# Table of density of states near the Fermi level, work function and surface energy for films with (10-11) faces

Below are 11 films with (10-11) faces. For each one, Quantum ESPRESSO 7.5 calculations at the PBEsol level give the density of states near the Fermi level, work function and surface energy shown.

| crystal | crystal structure | film | DOS within 0.2 eV of the Fermi level (states/eV per atom) | work function (eV) | surface energy (J/m²) |
|---|---|---|---|---|---|
| PdRh(10-11) | R-3m | 4.7 Å | 1.899 | 5.23 | 2.216 |
| PdIr(10-11) | R-3m | 9.4 Å | 1.323 | 5.24 | 2.348 |
| CdIr4(10-11) | R-3m | 9.5 Å | 1.115 | 4.94 | 2.412 |
| Cu3Pt2(10-11) | R-3m | 9.2 Å | 0.693 | 5.13 | 2.087 |
| Mo2N(10-11) | R-3m | 7.4 Å | 0.661 | 4.04 | 2.577 |
| MoB2(10-11) | P6/mmm | 4.1 Å | 0.614 | 4.93 | 1.754 |
| Al3Ni2(10-11) | R-3m | 7.1 Å | 0.609 | 4.43 | 1.651 |
| Ti2O3(10-11) | R-3c | 8.3 Å | 0.446 | 3.54 | 1.788 |
| Ta2NbC3(10-11) | P-62m | 10.0 Å | 0.384 | 4.80 | 2.423 |
| BaGe3(10-11) | P6_3/mmc | 11.5 Å | 0.250 | 3.63 | 0.494 |
| GeP3(10-11) | R-3m | 15.4 Å | 0.210 | 4.47 | 0.568 |

Of all entries, PdIr(10-11) shows the largest work function (5.24 eV) and Ti2O3(10-11) the smallest (3.54 eV). In general, a larger work function goes with a higher density of states near the Fermi level in this table. The tendency breaks for Ta2NbC3(10-11) and Mo2N(10-11). With 4.80 eV against 4.04 eV, the work function of Ta2NbC3(10-11) is larger, yet its density of states near the Fermi level (0.384 states/eV per atom) is lower than that of Mo2N(10-11) (0.661 states/eV per atom).